Calculated band gap, mean nearest-neighbour distance and density of crystals that contain selenium

The table below gives the band gap, mean nearest-neighbour distance and density of 8 crystals that contain selenium, calculated with rev-vdW-DF2 in Quantum ESPRESSO. The column of mean atomic mass follows directly from each formula rather than from the calculations.

| crystal | structure | band gap (eV) | mean nearest-neighbour distance (Å) | mean atomic mass (u) | density (g/cm³) |
|---|---|---|---|---|---|
| Hg2SeS | Amm2 | 0.0 | 2.70 | 128.05 | 8.976 |
| W3MoTeSe7 | P3m1 | 0.7 | 2.56 | 110.66 | 8.666 |
| ZrHf4Se10 | P-3m1 | 0.3 | 2.68 | 106.33 | 7.014 |
| PtMoSe4 | P2/m | 0.0 | 2.54 | 101.15 | 7.917 |
| GeTeSe | P-3m1 | 0.0 | 2.72 | 93.07 | 6.216 |
| Ge2SbAsSe5 | P3m1 | 0.2 | 2.77 | 81.87 | 5.670 |
| Mo4Se5S3 | Cm | 0.9 | 2.46 | 72.90 | 6.170 |
| AlSe | R3m | 1.2 | 2.46 | 52.98 | 3.517 |

The mean nearest-neighbour distances and band gaps broadly run in opposite directions: crystals with a larger mean nearest-neighbour distance mostly show a smaller band gap. The tendency does not hold for ZrHf4Se10 and PtMoSe4. Here the crystal with the larger mean nearest-neighbour distance, ZrHf4Se10 (2.68 Å against 2.54 Å), has the larger band gap (0.3 eV against 0.0 eV). Ge2SbAsSe5 and Hg2SeS likewise break the trend. The mean nearest-neighbour distance of Ge2SbAsSe5 is larger, at 2.77 Å compared with 2.70 Å, whereas its band gap is larger: 0.2 eV against 0.0 eV for Hg2SeS.